Band gap and bulk modulus for a set of crystals that contain germanium

Below are 19 crystals that contain germanium with their band gap and bulk modulus. Each value was calculated in tblite with GFN1-xTB.

```json
[
  {"crystal": "SiGe7", "structure": "Amm2", "band gap (eV)": 0.00, "bulk modulus (GPa)": 66.1},
  {"crystal": "Ge13Sn", "structure": "Cm", "band gap (eV)": 0.00, "bulk modulus (GPa)": 69.1},
  {"crystal": "Si4Ge7Sn", "structure": "P3m1", "band gap (eV)": 0.00, "bulk modulus (GPa)": 69.6},
  {"crystal": "SiGe8Sn", "structure": "Cm", "band gap (eV)": 0.00, "bulk modulus (GPa)": 70.2},
  {"crystal": "SiGe", "structure": "wurtzite", "band gap (eV)": 0.46, "bulk modulus (GPa)": 75.6},
  {"crystal": "SiGe", "structure": "Pmm2", "band gap (eV)": 0.24, "bulk modulus (GPa)": 76.3},
  {"crystal": "TaSi5Ge6", "structure": "C2", "band gap (eV)": 0.00, "bulk modulus (GPa)": 76.9},
  {"crystal": "Si5Ge3", "structure": "Pm", "band gap (eV)": 0.15, "bulk modulus (GPa)": 78.9},
  {"crystal": "Si5Ge3", "structure": "P-43m", "band gap (eV)": 0.25, "bulk modulus (GPa)": 79.1},
  {"crystal": "SiGe5C2", "structure": "P-42m", "band gap (eV)": 0.00, "bulk modulus (GPa)": 96.6},
  {"crystal": "Si4Ge3C", "structure": "P-43m", "band gap (eV)": 0.00, "bulk modulus (GPa)": 99.6},
  {"crystal": "SiGe", "structure": "NiAs type", "band gap (eV)": 0.00, "bulk modulus (GPa)": 103.1},
  {"crystal": "Si3Ge2PbC2", "structure": "Cmm2", "band gap (eV)": 0.00, "bulk modulus (GPa)": 105.0},
  {"crystal": "Ge5PbC6", "structure": "P3m1", "band gap (eV)": 1.85, "bulk modulus (GPa)": 151.4},
  {"crystal": "SiGe3C4", "structure": "P-43m", "band gap (eV)": 2.99, "bulk modulus (GPa)": 173.2},
  {"crystal": "Si9GePb2C12", "structure": "P3m1", "band gap (eV)": 2.19, "bulk modulus (GPa)": 185.7},
  {"crystal": "TiSi4GeN8", "structure": "F-43m", "band gap (eV)": 1.56, "bulk modulus (GPa)": 198.0},
  {"crystal": "HfSi4GeN8", "structure": "R3m", "band gap (eV)": 1.84, "bulk modulus (GPa)": 202.9},
  {"crystal": "GeC3", "structure": "P-4m2", "band gap (eV)": 3.23, "bulk modulus (GPa)": 291.3}
]
```

GeC3 has the highest bulk modulus in the table, 291.3 GPa. SiGe7 has the lowest bulk modulus, 66.1 GPa. Sorting by band gap roughly sorts by bulk modulus too. Crystals with a larger band gap mostly have a higher bulk modulus. Compare SiGe (wurtzite) and Si3Ge2PbC2. SiGe (wurtzite) has the larger band gap, 0.46 eV against 0.00 eV. But its bulk modulus is lower, 75.6 GPa against 105.0 GPa. The calculations cannot tell whether each crystal can be made. Some of them are known only from calculations.